## Notes on minimum direct gap and effective electron mass in crystals of four elements

Calculated minimum direct gap and effective electron mass for 8 crystals of four elements (RPBE+D3, GPAW 26.7.0). These calculations use geometries relaxed earlier with PBE+D3(BJ). The column of mean atomic mass was worked out from the formulae, not calculated.

| crystal | structure | mean atomic mass (u) | minimum direct gap (eV) | electron mass (mₑ) |
|---|---|---|---|---|
| Ga2In2TeSe3 | P3m1 | 91.7 | 0.35 | 0.082 |
| Ga4In4Se5S3 | P3m1 | 76.8 | 0.69 | 0.136 |
| AlBAsN | P-6m2 | 31.7 | 0.62 | 0.156 |
| GaBAsN | P-6m2 | 42.4 | 0.67 | 0.172 |
| InBAsN | P-6m2 | 53.6 | 0.73 | 0.189 |
| BiSbI3Cl3 | P3 | 102.2 | 2.26 | 0.515 |
| InSbI3Cl3 | P3 | 90.5 | 2.17 | 0.781 |
| GaSbI3Cl3 | P3 | 84.8 | 1.96 | 0.825 |

GaSbI3Cl3 has the largest effective electron mass, at 0.825 mₑ. Ga2In2TeSe3 has the smallest, at 0.082 mₑ. Where the minimum direct gap is larger, the effective electron mass tends to be larger as well. BiSbI3Cl3 goes against this: its minimum direct gap is larger than that of GaSbI3Cl3 (2.26 eV against 1.96 eV), yet its effective electron mass of 0.515 mₑ is smaller than the 0.825 mₑ of GaSbI3Cl3. Averaged over the 3 crystals that contain chlorine, the effective electron mass is 0.707 mₑ. The remaining crystals average 0.147 mₑ.